The following mean nearest-neighbour distance, electron affinity and minimum direct gap values were obtained from unnamed-code calculations with r2SCAN+rVV10. The set comprised 11 sheets that contain sulfur.

```
crystal                      form  mean nearest-neighbour distance (Å)  electron affinity (eV)  minimum direct gap (eV)
HgSO4                    2 layers                               1.5959                    4.95                    2.686
ZrSnS4                   2 layers                               2.5559                    6.37                    1.232
ZrTiSnS6             single layer                               2.4718                    5.70                    1.198
Ga3SeS2              single layer                               2.3516                    3.54                    2.842
Pt2Sn3S10                2 layers                               2.4664                    4.87                    1.898
Nb2S5                    2 layers                               2.2575                    5.88                    1.074
Zr3SnS8                  3 layers                               2.5690                    6.58                    0.315
WS2         turned 180°, S over W                               2.4063                    3.99                    1.940
SnS                  single layer                               2.5685                    3.05                    1.929
AgBP2S6                  2 layers                               2.0389                    4.46                    1.432
Li3ScGa2S6           single layer                               2.3404                    4.42                    2.939
```

- The upper end of the minimum direct gap range was 2.939 eV, for Li3ScGa2S6. The lower end was 0.315 eV, for Zr3SnS8.
- As a rule, where the electron affinity was larger, the minimum direct gap was smaller.
- Against the tendency, Li3ScGa2S6 shows a larger electron affinity than SnS (4.42 eV vs. 3.05 eV), while its minimum direct gap is larger (2.939 eV vs. 1.929 eV).
- Of the entries, 3 contain zirconium. Their mean minimum direct gap was 0.915 eV, against 2.092 eV for the others.